### Point defects in crystals that contain iodine: maximum gap near the Fermi level and maximum atomic spin moment

The table lists the maximum gap near the Fermi level and maximum atomic spin moment of 11 point defects in crystals that contain iodine. All values were calculated with HSE06@PBE in GPAW. The atomic positions and cells had already been relaxed with PBE.

```
crystal     crystal structure                                     defect  max. gap near the Fermi level (eV)  max. spin moment of an atom (μB)
Ba2I2O                   Ibam                                   12.5% Se                                2.25                              0.29
KIO4                   I4_1/a                 Se-doped, cell of 24 atoms                                2.64                              0.15
CsI3                     Pnma                                     25% Ba                                2.07                              0.26
BaIF                   P4/nmm                  S-doped, cell of 24 atoms                                3.12                              0.44
BaI2                     Pnma                                   12.5% Se                                2.10                              0.31
InTeI                       –                            12.5% Sb, sheet                                1.53                              0.18
CsTlICl                  P4mm                                   12.5% Se                                2.06                              0.19
Li2HgI4                 P-42m               Hg vacancy, cell of 27 atoms                                1.70                              0.24
BaLi4Se2I2             P4/mmm                 Bi-doped, cell of 36 atoms                                1.10                              0.24
LiPbIO                   C2/m           I interstitial, cell of 25 atoms                                1.97                              0.19
SrI2                     Pnma  I vacancy (3-fold site), cell of 23 atoms                                3.27                              0.03
```

Compare the maximum atomic spin moment with the maximum gap near the Fermi level. No clear pattern connects the two in this table. The 3 crystals that contain lithium have a mean maximum gap near the Fermi level of 1.59 eV. The others have a mean of 2.38 eV.